## Calculated band gap and ionisation energy for films that contain oxygen

Calculations with HSEsol in the unnamed plane-wave code give the band gap and ionisation energy of 7 films that contain oxygen. The table collects the results. A prior relaxation with HSE06 provided the crystal structures.

```
crystal           crystal structure    film  band gap (eV)  ionisation energy (eV)
SnPb3O6(11-20)                  R-3   5.9 Å          2.535                    5.93
CuWO4(010)                     P2/c  11.0 Å          2.656                    9.17
Sr2ScBiO6(11-20)                R-3   8.7 Å          2.726                    6.91
ZnGeO3(10-11)                   R-3  12.4 Å          3.537                    8.23
ScHfTaO6(100)                P4_2nm   7.2 Å          4.996                    8.77
ZrGe2O6(11-20)                P-31m   9.8 Å          5.370                    8.72
YTaO4(110)                     C2/c   4.7 Å          5.858                    7.42
```

Among these crystals, the ionisation energy of CuWO4(010) is highest, namely 9.17 eV. That of SnPb3O6(11-20) is lowest, namely 5.93 eV. Knowing the ionisation energy of a crystal in this table does not tell us much about its band gap.